**Calculated formation energy, effective electron mass, band gap and volume per atom across crystals that contain barium**

The formation energy, effective electron mass, band gap and volume per atom of 11 crystals that contain barium fill the table below. None of these numbers is measured. VASP 6.6.1 computes them all with PBEsol.

```
crystal               formation energy (eV/atom)  electron mass (mₑ)  band gap (eV)  volume per atom (Å³)
Ba4Cl5F3 (P-43m)                          -2.978                0.46            5.5                  27.5
Ba2SrSi6N2O12 (P3)                        -2.783                0.47            4.6                  13.3
Ba3CdF8 (Pm-3m)                           -3.443                0.55            4.6                  17.5
BaSrLi2Cl6 (P4/mmm)                       -2.194                0.50            4.1                  21.5
BaSr2CaZr4O12 (Imm2)                      -3.356                0.73            3.4                  14.3
Ba2SrTi3O9 (Pm)                           -3.268                0.64            2.0                  12.4
BaHgSe2 (R-3m)                            -1.017                0.32            1.7                  43.4
KBa2Na3Sn2O8 (P1)                         -1.860                0.33            1.5                  16.0
Ba5Se4O (I4/mmm)                          -2.021                0.46            1.3                  33.1
Ba3PbTe4 (Pm-3m)                          -1.397                0.16            1.1                  40.0
Ba2LaAg5Te6 (C2/m)                        -0.823                0.50            0.8                  29.6
```

Crystals with a higher formation energy mostly have a smaller effective electron mass. The trend does not hold for Ba2LaAg5Te6 and Ba4Cl5F3. The formation energy of Ba2LaAg5Te6 (-0.823 eV/atom) exceeds that of Ba4Cl5F3 (-2.978 eV/atom), while the effective electron mass of Ba2LaAg5Te6 (0.50 mₑ) is larger than the 0.46 mₑ of Ba4Cl5F3. On average, the effective electron mass comes to 0.58 mₑ for the 4 crystals that contain strontium and to 0.40 mₑ for the rest. Calculations with PBEsol usually underestimate band gaps compared with measurement.